## Crystals of space group I-4: calculated density, volume per atom and band gap

For 13 crystals of space group I-4 we collect here the density, volume per atom and band gap, obtained from calculations with r2SCAN in GPAW 26.7.0. The mean atomic mass is included for reference. It comes from the formula, not from the calculations.

```json
[
  {"crystal": "Al2CuAgTe4", "density (g/cm³)": 5.274, "volume per atom (Å³)": 28.96, "band gap (eV)": 1.6, "mean atomic mass (u)": 91.97},
  {"crystal": "ZnBeGeSnP4", "density (g/cm³)": 4.051, "volume per atom (Å³)": 19.96, "band gap (eV)": 1.2, "mean atomic mass (u)": 48.70},
  {"crystal": "Na2SrSiS4", "density (g/cm³)": 2.403, "volume per atom (Å³)": 25.04, "band gap (eV)": 3.1, "mean atomic mass (u)": 36.24},
  {"crystal": "SiSnSe4", "density (g/cm³)": 4.352, "volume per atom (Å³)": 29.42, "band gap (eV)": 2.0, "mean atomic mass (u)": 77.11},
  {"crystal": "MgHgPb2As4", "density (g/cm³)": 6.575, "volume per atom (Å³)": 29.64, "band gap (eV)": 0.0, "mean atomic mass (u)": 117.37},
  {"crystal": "NaLaHfSnO6", "density (g/cm³)": 7.051, "volume per atom (Å³)": 13.07, "band gap (eV)": 4.8, "mean atomic mass (u)": 55.51},
  {"crystal": "Hg2GeSnAs4", "density (g/cm³)": 6.854, "volume per atom (Å³)": 27.02, "band gap (eV)": 0.0, "mean atomic mass (u)": 111.53},
  {"crystal": "ZnCu2SiS4", "density (g/cm³)": 4.022, "volume per atom (Å³)": 18.00, "band gap (eV)": 2.0, "mean atomic mass (u)": 43.60},
  {"crystal": "CaZrTiPbO6", "density (g/cm³)": 6.341, "volume per atom (Å³)": 12.63, "band gap (eV)": 2.9, "mean atomic mass (u)": 48.24},
  {"crystal": "CdCu2GeTe4", "density (g/cm³)": 5.967, "volume per atom (Å³)": 28.61, "band gap (eV)": 0.0, "mean atomic mass (u)": 102.82},
  {"crystal": "ZnCu2PbS4", "density (g/cm³)": 5.303, "volume per atom (Å³)": 20.66, "band gap (eV)": 0.0, "mean atomic mass (u)": 65.99},
  {"crystal": "Si2Ge4SnPb", "density (g/cm³)": 5.537, "volume per atom (Å³)": 25.22, "band gap (eV)": 0.2, "mean atomic mass (u)": 84.07},
  {"crystal": "Li2AlInTe4", "density (g/cm³)": 4.353, "volume per atom (Å³)": 31.76, "band gap (eV)": 2.2, "mean atomic mass (u)": 83.26}
]
```

As a rule, crystals with a larger band gap tend to have a lower mean atomic mass, though the tendency is not strict. Compare Al2CuAgTe4 with ZnCu2PbS4. Although Al2CuAgTe4 has the larger band gap (1.6 eV versus 0.0 eV), its mean atomic mass of 91.97 u is higher than that of ZnCu2PbS4, which is 65.99 u. A useful split is between the 4 crystals that contain germanium and the others. The mean band gap is 0.3 eV for the former and 2.1 eV for the latter.